The density and volume per atom given here for 10 crystals that contain arsenic came from r2SCAN calculations run in VASP 6.6.1. The mean atomic mass was worked out from the formula and was not part of the computed results.

| crystal | density (g/cm³) | volume per atom (Å³) | mean atomic mass (u) |
|---|---|---|---|
| ZrAs2 (Pnma) | 6.9 | 19.2 | 80.36 |
| In2CdGeAs4 (I-42m) | 5.5 | 26.9 | 89.30 |
| GaAlAs2 (R-3m) | 5.5 | 18.7 | 61.64 |
| AlIn5SbAs5 (Pm) | 5.3 | 28.6 | 91.45 |
| Al2Ga3InAs3N3 (P31m) | 5.3 | 17.0 | 53.73 |
| Al2In5As5P2 (R3m) | 4.9 | 26.0 | 76.04 |
| AlGaSbAs (Cm) | 4.7 | 26.0 | 73.35 |
| Al2In2SbAs2P (Amm2) | 4.6 | 26.4 | 73.27 |
| Al3GaSb2As2 (Pm) | 4.3 | 26.0 | 68.00 |
| Al2B6AsP7 (P3m1) | 3.1 | 13.8 | 25.66 |

The volume per atom was largest for AlIn5SbAs5 and smallest for Al2B6AsP7, with values of 28.6 Å³ and 13.8 Å³. Where the volume per atom was larger, the mean atomic mass was mostly higher too. An example that did not follow was Al2In2SbAs2P against ZrAs2. The volume per atom was 26.4 Å³ for Al2In2SbAs2P and 19.2 Å³ for ZrAs2, yet the mean atomic mass of Al2In2SbAs2P (73.27 u) was lower than that of ZrAs2 (80.36 u). Averaged over the 4 crystals that contain antimony, the volume per atom was 26.8 Å³. For the remaining crystals the mean was 20.3 Å³.

Whether every crystal in this data set can be made was not shown by these calculations. Some are known only on paper.